## Crystals of space group R-3 that contain oxygen: Poisson's ratio, lattice thermal conductivity at 300 K and band gap

Below you will find 8 crystals of space group R-3 that contain oxygen, together with their Poisson's ratio, lattice thermal conductivity at 300 K and band gap. These numbers were calculated using VASP and PBEsol.

\begin{tabular}{lrrr}
\hline
crystal & Poisson's ratio & lattice thermal conductivity at 300 K (W/(m K)) & band gap (eV) \\
\hline
CaCdC2O6 & 0.34 & 3 & 3.54 \\
RbAlC2O6 & 0.27 & 4 & 4.62 \\
KAlC2O6 & 0.26 & 5 & 4.64 \\
CdTiO3 & 0.36 & 6 & 3.01 \\
MgCdC2O6 & 0.30 & 6 & 3.69 \\
SrSnB2O6 & 0.31 & 7 & 3.82 \\
CdGeO3 & 0.35 & 8 & 1.56 \\
CaSnB2O6 & 0.29 & 10 & 3.92 \\
\hline
\end{tabular}

The Poisson's ratio ranges from 0.26 for KAlC2O6 up to 0.36 for CdTiO3. Broadly speaking, where the band gap is larger, the Poisson's ratio is lower. Compared with CdGeO3, CdTiO3 has the larger band gap (3.01 eV against 1.56 eV), yet its Poisson's ratio of 0.36 is higher than the 0.35 of CdGeO3.

As a rule, band gaps from PBEsol are smaller than measured band gaps.